The workflow computed basal-plane product of resistivity and mean free path, basal-plane Drude plasma energy, Debye temperature and longitudinal speed of sound for 14 crystals that contain carbon. It used PBE as the method and VASP as the program. The results are collected in the following table.

| crystal | structure | basal-plane product of resistivity and mean free path (×10⁻¹⁶ Ω m²) | basal-plane Drude plasma energy (eV) | elastic Debye temperature (K) | longitudinal speed of sound (km/s) |
|---|---|---|---|---|---|
| Ti2CN | P4/mmm | 9.4 | 5.646 | 955.8 | 10.175 |
| ZrVC2 | P4/mmm | 12.8 | 4.019 | 773.8 | 8.702 |
| NbMoCN | P3m1 | 20.6 | 3.524 | 728.7 | 8.350 |
| Nb2CN | P4/mmm | 5.9 | 8.303 | 700.8 | 8.241 |
| MoSiC2 | P-4m2 | 7.6 | 5.512 | 528.3 | 7.533 |
| ZrTaC2 | P4/mmm | 10.3 | 6.166 | 635.4 | 7.264 |
| Hf2TiC3 | I4/mmm | 29.9 | 3.150 | 597.4 | 6.785 |
| ZrWC2 | P-6m2 | 37.7 | 2.797 | 546.7 | 6.726 |
| HfMoCN | P3m1 | 11.5 | 4.145 | 572.2 | 6.722 |
| TaC | rock salt | 7.0 | 8.176 | 573.8 | 6.565 |
| HfTa2C3 | P-3m1 | 10.5 | 6.141 | 574.5 | 6.515 |
| HfTaC2 | P4/mmm | 10.3 | 6.348 | 570.5 | 6.465 |
| TaSiC2 | P-4m2 | 9.6 | 4.965 | 409.3 | 5.980 |
| ZrWC | P3m1 | 45.3 | 1.488 | 373.9 | 5.470 |

Of all crystals in the table, Ti2CN has the highest longitudinal speed of sound, with 10.175 km/s. ZrWC has the lowest, with 5.470 km/s. Crystals with a higher Debye temperature mostly have a higher longitudinal speed of sound as well.

The tendency does not hold for every pair. For HfTa2C3, the Debye temperature is higher than for MoSiC2 (574.5 K and 528.3 K), but the longitudinal speed of sound is lower (6.515 km/s and 7.533 km/s). Averaged over the 4 crystals that contain nitrogen, the longitudinal speed of sound is 8.372 km/s. Averaged over the others, it is 6.801 km/s.